Formation energy, density and volume per atom in crystals that contain selenium, computed values

We ran LDA calculations in CP2K 2026.2 for 13 crystals that contain selenium. The table shows the resulting formation energy, density and volume per atom.

```
crystal	structure	formation energy (eV/atom)	density (g/cm³)	volume per atom (Å³)
Mg2SeS	P-4m2	-1.30	2.748	24.1
Mg7HgSe2S6	Cm	-1.22	3.179	23.5
Mo4Se3S5	Pm	-0.95	5.994	18.0
Mg4Te3Se	P-4m2	-0.90	3.726	31.1
Al2CuPSe2	I-4m2	-0.63	4.123	20.6
Cd3SeS2	I4/mmm	-0.54	6.542	20.3
InSe	Pnma	-0.39	6.435	25.0
ZnPbSe2	Cm	-0.37	6.814	26.2
Cd2Hg2Te3Se	Pm	-0.27	7.007	32.2
Bi5SbSe6	P3m1	-0.25	8.114	28.0
Ga2Sb2Te3Se3	C2/m	-0.18	6.246	26.7
Ge2Bi2Te3Se2	Cm	-0.11	7.024	29.0
BiSe	NiAs type	-0.09	8.998	26.6
```

As a rule, a higher density comes with a higher formation energy. There may be exceptions. Take ZnPbSe2 and Ga2Sb2Te3Se3. The density of ZnPbSe2 is higher (6.814 g/cm³ vs. 6.246 g/cm³), but its formation energy is lower (-0.37 eV/atom vs. -0.18 eV/atom). This goes against the trend. Split the table into two groups. The 3 crystals that contain magnesium have a mean density of 3.218 g/cm³. The rest have a mean of 6.730 g/cm³. The density spans from 2.748 g/cm³ for Mg2SeS to 8.998 g/cm³ for BiSe.